The table below lists the calculated density, volume per atom and minimum direct gap of 7 crystals of space group P4/mmm, obtained with PBE+U in VASP 6.6.1.

| crystal | density (g/cm³) | volume per atom (Å³) | minimum direct gap (eV) |
|---|---|---|---|
| SrCaHf2O6 | 6.90 | 13.984 | 3.780 |
| NaLaHf2O6 | 7.39 | 13.815 | 3.707 |
| Sr3Ti2SnO9 | 5.28 | 13.031 | 2.774 |
| Ti2SnPb3O9 | 8.25 | 13.143 | 2.358 |
| ZrTiPb2O6 | 7.87 | 13.705 | 2.261 |
| Ce3HfO8 | 7.69 | 13.079 | 2.214 |
| LaBi2ClO4 | 7.41 | 18.383 | 1.618 |

Reading down the column, LaBi2ClO4 has the largest volume per atom, 18.383 Å³, and Sr3Ti2SnO9 the smallest, 13.031 Å³. Plotted against each other, density and volume per atom would show no clear trend in this table.

Here density follows from two quantities, the mean atomic mass and the volume per atom. Dividing the first (in u) by the second (in Å³) and multiplying by 1.6605 yields g/cm³. For NaLaHf2O6 the density is 7.39 g/cm³, for LaBi2ClO4 it is 7.41 g/cm³, nearly equal. Their volume per atom, however, is 13.815 Å³ and 18.383 Å³ respectively.